Gap between filled and empty levels, change in volume per atom and distance to the site's neighbours in point defects in crystals that contain magnesium, calculated values

This entry gives gap between filled and empty levels, change in volume per atom and distance to the site's neighbours for 6 point defects in crystals that contain magnesium. The values come from r2SCANh calculations in the unnamed plane-wave code.

| crystal | crystal structure | defect | gap between filled and empty levels (eV) | change in volume (%) | mean distance to neighbours (Å) |
|---|---|---|---|---|---|
| Mg3Pb4Se4S3 | R3m | As-doped, cell of 42 atoms | 0.000 | −0.48 | 2.848 |
| MgInAg2F7 | Imma | Hg-doped, cell of 44 atoms | 0.726 | −0.06 | 2.316 |
| Mg2VO3 | Immm | N-doped, cell of 36 atoms | 0.000 | −0.02 | 2.083 |
| BaMgF4 | Cmc2_1 | Zn-doped, cell of 24 atoms | 7.949 | 0.66 | 2.033 |
| MgTe | wurtzite | Sn-doped, cell of 48 atoms | 2.480 | 1.23 | 3.066 |
| MgSiN2 | Pna2_1 | 12.5% Sb | 1.339 | 3.67 | 2.402 |

No clear trend connects gap between filled and empty levels with distance to the site's neighbours for these crystals. Sn-doped MgTe has the largest distance to the site's neighbours in the table, 3.066 Å. Zn-doped BaMgF4 has the smallest distance to the site's neighbours, 2.033 Å.